This table holds calculated density of states near the Fermi level, phonon-limited resistivity at 300 K and basal-plane Drude plasma energy for 7 crystals of three elements. The calculations used r2SCAN and were run in the unnamed code.

| crystal | structure | DOS within 0.2 eV of the Fermi level (states/eV per atom) | resistivity from phonons at 300 K (μΩ cm) | basal-plane Drude plasma energy (eV) |
|---|---|---|---|---|
| Zr3C2N | I4/mmm | 0.2 | 16 | 5.44 |
| TiCuW | P4/nmm | 0.5 | 14 | 4.87 |
| Ti2GaC | R-3m | 0.3 | 15 | 4.59 |
| Y3Zn2Cu | P4/mmm | 0.8 | 51 | 4.07 |
| LaAlGa | P-6m2 | 0.5 | 43 | 3.98 |
| LaCo2Ge2 | I4/mmm | 0.7 | 20 | 2.97 |
| Y3Mg2Sn | P-3m1 | 0.6 | 45 | 2.09 |

In this set, Y3Zn2Cu has the highest density of states near the Fermi level and Zr3C2N the lowest density of states near the Fermi level, with values of 0.8 states/eV per atom and 0.2 states/eV per atom. The phonon-limited resistivity at 300 K and the density of states near the Fermi level tend to move together in this set: crystals with a higher phonon-limited resistivity at 300 K usually have a higher density of states near the Fermi level. Zr3C2N does not follow this: its phonon-limited resistivity at 300 K is higher than that of TiCuW (16 μΩ cm against 14 μΩ cm), yet its density of states near the Fermi level is lower (0.2 states/eV per atom against 0.5 states/eV per atom).